Calculated band gap and formation energy of 6 crystals of space group R-3 that contain sulfur are given below. Method: PBE+D3(BJ). Program: GPAW 26.7.0.

| crystal | band gap (eV) | formation energy (eV/atom) |
|---|---|---|
| HgSnS3 | 0.563 | −0.4203 |
| AsHS3 | 0.000 | 0.1608 |
| CdSnS3 | 0.541 | −0.5715 |
| ZnSnS3 | 1.160 | −0.5926 |
| HfSn2S6 | 0.498 | −0.8673 |
| TiPS3 | 0.000 | −0.8261 |

The data show no clear dependence of band gap on formation energy.